For 11 films with (001) faces, the minimum direct gap and ionisation energy below were calculated with r2SCAN in VASP. A separate method, PBEsol, was used to relax the structures first.

| crystal | crystal structure | film | minimum direct gap (eV) | ionisation energy (eV) |
|---|---|---|---|---|
| SiO2(001) | P4_12_12 | 7.0 Å | 4.2 | 8.390 |
| SiGeO4(001) | P2_1/c | 9.4 Å | 3.3 | 7.558 |
| BaCl2(001) | Pnma | 18.7 Å | 5.7 | 6.880 |
| KF(001) | rock salt | 10.6 Å | 6.1 | 6.370 |
| TiO2(001) | – | 7 Å, Ti at the surface | 2.0 | 5.950 |
| ZrGeSeO3(001) | – | 10 Å, Se at the surface | 1.1 | 5.066 |
| Si(001) | diamond | 21.8 Å, H-capped | 1.0 | 4.949 |
| AlN(001) | rock salt | 10.1 Å | 3.8 | 4.947 |
| PbTe(001) | rock salt | 16.1 Å | 1.1 | 4.643 |
| BaS2(001) | Cmcm | 15.0 Å | 1.9 | 3.921 |
| ScN(001) | rock salt | 11.2 Å | 0.3 | 3.668 |

- Where the minimum direct gap is larger, the ionisation energy tends to be higher as well.
- BaS2(001) breaks this tendency: its minimum direct gap is larger than that of Si(001) (1.9 eV against 1.0 eV), yet its ionisation energy is lower (3.921 eV against 4.949 eV).
- Likewise, KF(001) has a larger minimum direct gap than SiO2(001), 6.1 eV compared with 4.2 eV, and still its ionisation energy is lower, 6.370 eV compared with 8.390 eV.
- KF(001) has the largest minimum direct gap in the table, 6.1 eV. ScN(001) has the smallest minimum direct gap, 0.3 eV.